This entry records volume per atom and formation energy for 9 crystals that contain silicon. None of the values are measured: each comes from an r2SCAN calculation in the unnamed plane-wave code.

```
crystal,volume per atom (Å³),formation energy (eV/atom)
ZrSi4C5 (R3m),11.484,-0.20
IrRuSi2 (P4/mmm),12.809,-0.43
VSi (Amm2),12.921,-0.34
NiIrSi2 (Pmc2_1),13.119,-0.61
ZrTi2VSi4 (Pmm2),15.379,-0.46
Si3Ge (C2),18.917,0.19
Si5Ge3 (R3m),21.034,0.01
Ta2SiGe4Pb (P-42m),25.923,0.65
SiGe2Pb (R3m),26.230,0.22
```

- For volume per atom, the extremes are SiGe2Pb at 26.230 Å³ and ZrSi4C5 at 11.484 Å³, the former being the largest and the latter the smallest in the set.
- Where the volume per atom is larger, the formation energy is mostly higher as well, though not in every case.
- Compare NiIrSi2 and ZrSi4C5. Although NiIrSi2 has the larger volume per atom (13.119 Å³, with 11.484 Å³ for ZrSi4C5), its formation energy is lower, at -0.61 eV/atom against -0.20 eV/atom.
- The 4 crystals that contain germanium have a mean volume per atom of 23.026 Å³, against 13.142 Å³ for the others.